## Table of maximum gap near the Fermi level, defect formation energy and outward shift of the neighbours for point defects in crystals that contain scandium

The table below lists the maximum gap near the Fermi level, defect formation energy and outward shift of the neighbours I have calculated so far for 16 point defects in crystals that contain scandium, using PBEsol in VASP.

```
crystal     crystal structure                                                                              defect  max. gap near the Fermi level (eV)  defect formation energy (eV)  mean outward shift of neighbours (Å)
Sc3InN4                  R-3m                                                        In vacancy, cell of 31 atoms                                 0.9                           4.9                                  0.10
ScAlN2                 P4/mmm                                                        Al vacancy, cell of 31 atoms                                 0.6                           6.3                                  0.21
ScBiSb2Te6                  –                                   Te vacancy (site 4 of 6), sheet, cell of 19 atoms                                 0.2                           1.9                                 -0.13
YSc2InN4                  R3m                                                  In-on-Y antisite, cell of 32 atoms                                 0.8                           3.8                                  0.00
ScAl2BiO6                  R3                                          Al vacancy (site 2 of 2), cell of 39 atoms                                 3.2                           9.8                                  0.15
YSc2In2N5                R-3m                                          N vacancy (next to 6 Sc), cell of 29 atoms                                 0.8                           4.0                                  0.11
Sc2AlGaO6                  R3                                   Al-on-Sc antisite (site 2 of 2), cell of 40 atoms                                 4.3                           1.5                                 -0.12
Sc4AlN5                  C2/m                                 N vacancy (next to 2 Al and 4 Sc), cell of 29 atoms                                 0.5                           3.2                                  0.08
ScGa2InO6                P3m1                                 O vacancy (next to 1 Ga and 3 In), cell of 29 atoms                                 0.9                           4.4                                 -0.03
YSc3In2N6                Amm2                                 N vacancy (next to 1 In and 5 Sc), cell of 23 atoms                                 0.7                           3.2                                  0.04
ScAl3Ga4N8                 Pm                                           N vacancy (site 1 of 8), cell of 31 atoms                                 1.0                           3.1                                 -0.11
Sc3AlN4                  C2/m                                 N vacancy (next to 2 Al and 4 Sc), cell of 47 atoms                                 0.4                           3.2                                  0.08
Sc2InN3                  Immm  N vacancy (site 1 of 2), +2.4% biaxial strain in the (001) plane, cell of 29 atoms                                 0.9                           2.7                                  0.07
ScInN2                  P-3m1                                          N vacancy (next to 6 Sc), cell of 35 atoms                                 0.4                           3.8                                  0.10
ScNbSi2O8               I-4m2                                   Nb-on-Si antisite (site 2 of 2), cell of 36 atoms                                 3.0                           3.3                                  0.17
YSc2Al2N5                 R3m                                          Sc vacancy (site 1 of 2), cell of 39 atoms                                 0.5                           9.8                                  0.12
```

Broadly, a crystal with a larger outward shift of the neighbours also has a higher defect formation energy in these results. The trend does not hold for the N vacancy in Sc4AlN5 and the O vacancy in ScGa2InO6. Although the outward shift of the neighbours of the N vacancy in Sc4AlN5 is larger (0.08 Å compared with -0.03 Å), its defect formation energy of 3.2 eV is lower than the 4.4 eV of the O vacancy in ScGa2InO6. Among the crystals that contain gallium, 3 in all, the outward shift of the neighbours averages -0.09 Å, against 0.08 Å for the others. For the defects, which are neutral, I give energies for atoms exchanged with the pure elements.